Let's start with the table. It holds the change in volume per atom and distance to the site's neighbours of 15 germanium-doped crystals, all computed with PBEsol in VASP.

| crystal | crystal structure | defect | change in volume (%) | mean distance to neighbours (Å) |
|---|---|---|---|---|
| Al2SbP | R3m | Ge-doped, cell of 28 atoms | -1.98 | 2.427 |
| CdSnAs2 | I-42d | Ge-doped, cell of 32 atoms | -1.38 | 2.469 |
| Si3SnO8 | C2 | Ge-doped, cell of 24 atoms | -1.30 | 1.737 |
| AlIn2Sb2As | P3m1 | Ge-doped, +2% biaxial strain in the (0001) plane, cell of 24 atoms | -0.60 | 2.659 |
| NaSi | C2/c | Ge-doped, cell of 32 atoms | 0.14 | 2.485 |
| TaSiAs | P4/nmm | Ge-doped, +1% biaxial strain in the (001) plane, cell of 24 atoms | 0.19 | 2.595 |
| Al2Ga | CdI2 type | Ge-doped, cell of 27 atoms | 0.26 | 2.871 |
| Al5PtW2 | P4/mmm | Ge-doped, cell of 32 atoms | 0.26 | 2.800 |
| Ga3InB2P6 | P3m1 | Ge-doped, cell of 36 atoms | 0.31 | 2.336 |
| SrSi2 | P4_332 | Ge-doped, cell of 24 atoms | 0.58 | 2.445 |
| TaSi4C5 | P3m1 | Ge-doped, cell of 40 atoms | 0.69 | 1.964 |
| Ga2SbP | R3m | Ge-doped, cell of 32 atoms | 0.77 | 2.558 |
| Al3Ga2Sb5 | R3m | Ge-doped, cell of 30 atoms | 0.83 | 2.716 |
| Ga3PN2 | R3 | Ge-doped, cell of 24 atoms | 0.93 | 2.198 |
| GaAl3N4 | Cm | Ge-doped, cell of 32 atoms | 1.19 | 1.982 |

The distance to the site's neighbours spans from 1.737 Å for Ge-doped Si3SnO8 up to 2.871 Å for Ge-doped Al2Ga. If you look for a relation between the change in volume per atom and the distance to the site's neighbours here, you won't find a clear one.